This page collects calculated Young's modulus, minimum optical phonon frequency and refractive index for 13 crystals of space group P6_3/mmc. The calculations were carried out in VASP 6.6.1 at the PBEsol level.

| crystal | Young's modulus (GPa) | min. optical phonon at Γ (cm⁻¹) | long-wavelength refractive index |
|---|---|---|---|
| AlN | 312 | 271.03 | 2.160 |
| RbMgBO3 | 130 | 85.68 | 1.748 |
| ScInO3 | 163 | 69.31 | 2.163 |
| LiGaC | 119 | 57.97 | 3.356 |
| Hf2SN2 | 211 | 53.46 | 2.979 |
| LiTaO2 | 283 | 53.45 | 2.778 |
| GaBiO3 | 125 | 51.26 | 2.447 |
| LiTaSe2 | 129 | 39.64 | 3.560 |
| LaCuO2 | 74 | 31.32 | 2.217 |
| YAuO2 | 78 | 23.75 | 2.386 |
| K3Mo2IO7 | 23 | 14.65 | 1.774 |
| LiAlC | 126 | −119.27 | 3.130 |
| MgAgBO3 | 80 | −238.24 | 2.021 |

Among the listed crystals, the Young's modulus is highest for AlN, at 312 GPa, and lowest for K3Mo2IO7, at 23 GPa. Crystals with a higher Young's modulus tend to have a higher minimum optical phonon frequency as well. LiTaO2 and RbMgBO3 go against this. Although the Young's modulus of LiTaO2 (283 GPa) is higher than that of RbMgBO3 (130 GPa), a lower minimum optical phonon frequency is obtained for LiTaO2: 53.45 cm⁻¹ against 85.68 cm⁻¹.

Imaginary phonon frequencies are given as negative values in this table, and their presence indicates that the structure is not stable as it stands.